Mean nearest-neighbour distance and elastic constant C33 for crystals that contain niobium

The following table gives mean nearest-neighbour distance and elastic constant C33 for 9 crystals that contain niobium. These are calculated values, obtained with the unnamed code at the PBE level.

| crystal | structure | mean nearest-neighbour distance (Å) | C33 (GPa) |
|---|---|---|---|
| Ta2Nb3N5 | P-6m2 | 2.2330 | 780.21 |
| TaNb2C3 | P-6m2 | 2.2730 | 703.22 |
| NbC | NiAs type | 2.2422 | 548.86 |
| LuNbGe2O8 | I-4m2 | 1.8333 | 414.88 |
| TaNb2P3 | P-6m2 | 2.5448 | 401.30 |
| TaNbRu2 | P4/mmm | 2.7248 | 324.40 |
| Sr2HfNbO6 | P4/mmm | 2.2102 | 319.79 |
| Ba3ZrNb2O9 | P-3m1 | 2.2336 | 263.99 |
| Li2TaNbO6 | R3 | 1.9586 | 233.78 |

For mean nearest-neighbour distance, the extremes are TaNbRu2 at 2.7248 Å and LuNbGe2O8 at 1.8333 Å, the former being the largest and the latter the smallest in the table. Comparing elastic constant C33 with mean nearest-neighbour distance across the table shows no obvious pattern.